### A table of maximum shift of a host atom and defect formation energy for boron interstitials

The table we put together listed the maximum shift of a host atom and defect formation energy of 9 boron interstitials, all calculated with PBEsol in VASP.

\begin{tabular}{lrrrr}
\hline
crystal & crystal structure & defect & max. shift of a host atom (Å) & defect formation energy (eV) \\
\hline
Ti2NO & R-3m & B interstitial, cell of 29 atoms & 1.447 & 3.19 \\
W2MoN3 & R32 & B interstitial, cell of 25 atoms & 0.726 & 3.51 \\
NbB2 & P6/mmm & B interstitial, cell of 25 atoms & 0.721 & 7.33 \\
ZrB2 & P6/mmm & B interstitial, cell of 25 atoms & 0.705 & 6.27 \\
Pt2Sn3 & P6\_3/mmc & B interstitial, cell of 31 atoms & 0.577 & 2.33 \\
NbP2 & C2/m & B interstitial, cell of 37 atoms & 0.271 & 1.60 \\
LaHg2 & P6/mmm & B interstitial, cell of 37 atoms & 0.140 & 2.21 \\
Ir & hcp & B interstitial, cell of 37 atoms & 0.129 & 1.57 \\
Pd & hcp & B interstitial, cell of 37 atoms & 0.090 & -1.08 \\
\hline
\end{tabular}

On the whole, maximum shift of a host atom and defect formation energy moved together here. Where the maximum shift of a host atom was larger, the defect formation energy was mostly higher. An exception we marked was the B interstitial in Ti2NO. Its maximum shift of a host atom of 1.447 Å was larger than the 0.721 Å of the B interstitial in NbB2, but its defect formation energy of 3.19 eV came out lower than the 7.33 eV of the B interstitial in NbB2. The B interstitial in Ti2NO stood out with the largest maximum shift of a host atom of the set, 1.447 Å, and the B interstitial in Pd with the smallest maximum shift of a host atom, 0.090 Å. The maximum shift of a host atom alone did not settle the defect formation energy. The B interstitial in W2MoN3 at 0.726 Å and the B interstitial in NbB2 at 0.721 Å were close in maximum shift of a host atom, yet their defect formation energies were 3.51 eV and 7.33 eV.